For 9 sheets that contain aluminium, the table reports the energy above the bulk and density of states near the Fermi level. These are calculated values: GPAW was used with PBE+D3(BJ) throughout.

\begin{tabular}{lrrr}
\hline
crystal & form & energy above the bulk (J/m²) & DOS within 0.2 eV of the Fermi level (states/eV per atom) \\
\hline
Al2SbAs & 4 layers & 0.45 & 0.09 \\
VAlTe4 & 2 layers & 0.58 & 0.58 \\
VAlTe2Se2 & 2 layers & 0.56 & 0.48 \\
Al2GePbI2 & single layer & 0.32 & 0.33 \\
Al2In2Te3Se3 & 2 layers & 0.33 & 0.09 \\
AlCuAsI & 2 layers & 0.54 & 0.36 \\
AlInTeSe2 & 2 layers & 0.33 & 0.13 \\
AlInTe3 & 2 layers & 0.35 & 0.15 \\
AlIn3Bi2Sb2 & single layer & 0.76 & 0.37 \\
\hline
\end{tabular}

As a general tendency, the energy above the bulk is higher where the density of states near the Fermi level is higher. Compare Al2GePbI2 with Al2SbAs. Although Al2GePbI2 has the higher density of states near the Fermi level (0.33 states/eV per atom, against 0.09 states/eV per atom for Al2SbAs), its energy above the bulk of 0.32 J/m² is lower than the 0.45 J/m² of Al2SbAs. The 4 crystals that contain indium have a mean density of states near the Fermi level of 0.18 states/eV per atom, and the others one of 0.37 states/eV per atom.